Crystals of space group I4_1/a compared by band gap and formation energy

This memo covers 11 crystals of space group I4_1/a. Their band gap and formation energy come from PBEsol calculations run in GPAW 26.7.0 and are given in the table that follows. The mean atomic mass is listed for reference only. It is taken from the formula and was not calculated.

\begin{tabular}{lrrr}
\hline
crystal & mean atomic mass (u) & band gap (eV) & formation energy (eV/atom) \\
\hline
In4Au & 131.25 & 0.0 & -0.12 \\
WBiO4 & 76.14 & 0.0 & -1.66 \\
ZnAu2O4 & 74.76 & 1.2 & -0.42 \\
WSbO4 & 61.60 & 0.0 & -1.57 \\
BiVO4 & 53.99 & 2.0 & -1.97 \\
ZnAg2O4 & 49.30 & 0.9 & -0.40 \\
LaNbO4 & 49.30 & 4.1 & -3.22 \\
VInO4 & 38.29 & 1.6 & -2.01 \\
ZnCu2O4 & 36.64 & 0.6 & -0.70 \\
TiGeO4 & 30.75 & 2.7 & -2.32 \\
VAlO4 & 23.65 & 1.8 & -2.42 \\
\hline
\end{tabular}

Take ZnCu2O4 0.6 eV, ZnAg2O4 0.9 eV, ZnAu2O4 1.2 eV. Here one element steps down its group each time, and the band gap goes up every time. In most rows, a larger band gap is paired with a lower formation energy. Treat this as a tendency, not a rule. ZnAu2O4 and WBiO4 go against this tendency. The band gap of ZnAu2O4 (1.2 eV) is larger than that of WBiO4 (0.0 eV), yet its formation energy (-0.42 eV/atom) is higher than the formation energy of WBiO4 (-1.66 eV/atom).

Expect band gaps from PBEsol to be smaller than measured values in most cases.